## Crystals that contain sodium compared by bulk modulus and band gap

Below are 11 crystals that contain sodium. For each, bulk modulus and band gap were computed with r2SCAN in the unnamed code.

| crystal | bulk modulus (GPa) | band gap (eV) |
|---|---|---|
| Na4LiH5 (I4/mmm) | 25.7 | 4.3 |
| Na2Se (P6_3/mmc) | 27.5 | 1.9 |
| Na2H6SeSO10 (P1) | 27.8 | 4.8 |
| NaHg2 (P6/mmm) | 29.5 | 0.0 |
| NaCdSi (P4/nmm) | 36.3 | 0.0 |
| K3NaS2O8 (P-3m1) | 38.3 | 6.4 |
| NaSb2 (cubic Laves) | 39.4 | 0.0 |
| Ba2NaCu2AgO4 (P-1) | 46.0 | 2.0 |
| Na2LiLu3Rh3Sb3 (Imm2) | 100.4 | 0.4 |
| NaBiO3 (R3c) | 108.5 | 0.8 |
| KNaTa2O6 (P4/mmm) | 210.7 | 2.7 |

Na2Se and Na2H6SeSO10 match in bulk modulus (27.5 GPa, 27.8 GPa) but not in band gap (1.9 eV, 4.8 eV). Bulk modulus and band gap show no clear relation in this table. Averaged over the 5 crystals that contain oxygen, the band gap is 3.3 eV. Over all other crystals it is 1.1 eV.